Computed band gap and Young's modulus for crystals that contain scandium

The table lists the band gap and Young's modulus of 6 crystals that contain scandium, calculated with RPBE in VASP.

```
crystal           band gap (eV)  Young's modulus (GPa)
ScSb (rock salt)          0.000                  85.31
ScBi (rock salt)          0.000                  72.12
Sc2TeO2 (I4/mmm)          0.162                  97.56
Sc3AlN4 (Pm-3m)           0.505                 356.55
ScAlN2 (P4/mmm)           0.812                 376.15
ScAl3N4 (Pm-3m)           2.167                 413.67
```

ScAl3N4 marks the upper end of the Young's modulus range with 413.67 GPa, and ScBi the lower end with 72.12 GPa. Crystals with a higher Young's modulus tend to have a larger band gap as well. Averaged over the 3 crystals that contain aluminium, the Young's modulus is 382.12 GPa, against 85.00 GPa for the rest.

Band gaps calculated with RPBE are usually smaller than measured ones.